Here we give the densities for 11 crystals of space group I4/mmm. These are calculated values, obtained with PBEsol in VASP 6.6.1. Mean atomic masses were not computed in this study but derived from the formulas.

| crystal | density (g/cm³) | mean atomic mass (u) |
|---|---|---|
| TiSi2O6 | 4.455 | 22.2 |
| Hf2Ti2VN5 | 9.435 | 57.4 |
| Hf2GeO6 | 9.552 | 58.4 |
| TaBe12 | 4.329 | 22.2 |
| Cs2InAgCl4F2 | 4.420 | 66.8 |
| Al6Ir | 5.379 | 50.6 |
| Zr2Hf5C7 | 11.123 | 82.8 |
| V7Cu | 6.823 | 52.5 |
| Zr2W3N5 | 12.464 | 80.4 |
| Ba2Fe2Se2OF2 | 6.036 | 66.5 |
| Ti4Al3Cu | 4.577 | 42.0 |

Zr2W3N5 has the highest density in the set, at 12.464 g/cm³, while the lowest density belongs to TaBe12, at 4.329 g/cm³. On the whole, the higher the density, the higher the mean atomic mass. The trend has exceptions. V7Cu has a higher density than Cs2InAgCl4F2 (6.823 g/cm³ against 4.420 g/cm³), yet its mean atomic mass, 52.5 u, is lower than that of Cs2InAgCl4F2, 66.8 u. For Cs2InAgCl4F2 the volume per atom is 25.1 Å³, while for V7Cu it is 12.8 Å³. This difference is why Cs2InAgCl4F2 is the less dense crystal, even though its atoms are heavier. Although the density of TiSi2O6 (4.455 g/cm³) is close to that of Cs2InAgCl4F2 (4.420 g/cm³), their mean atomic mass differs clearly, at 22.2 u and 66.8 u.